This log entry collects the mean nearest-neighbour distance and lattice parameter c of 6 crystals of space group Cmmm that contain bromine, calculated at the PBE level in Quantum ESPRESSO 7.5.

| crystal | mean nearest-neighbour distance (Å) | c (Å) |
|---|---|---|
| WBrN | 2.2108 | 3.09 |
| TaBrN | 2.2468 | 3.18 |
| MgZnBr4 | 2.6016 | 3.84 |
| Ba2Br2O | 2.9459 | 3.76 |
| KScBr4 | 2.7474 | 4.13 |
| Cs4Br3Cl | 3.7318 | 4.34 |

Crystals with a larger mean nearest-neighbour distance tend to have a larger lattice parameter c as well, though not in every case. An exception is Ba2Br2O against MgZnBr4. Its mean nearest-neighbour distance is larger (2.9459 Å against 2.6016 Å), yet its lattice parameter c is smaller (3.76 Å against 3.84 Å). Range of lattice parameter c: from 3.09 Å for WBrN up to 4.34 Å for Cs4Br3Cl.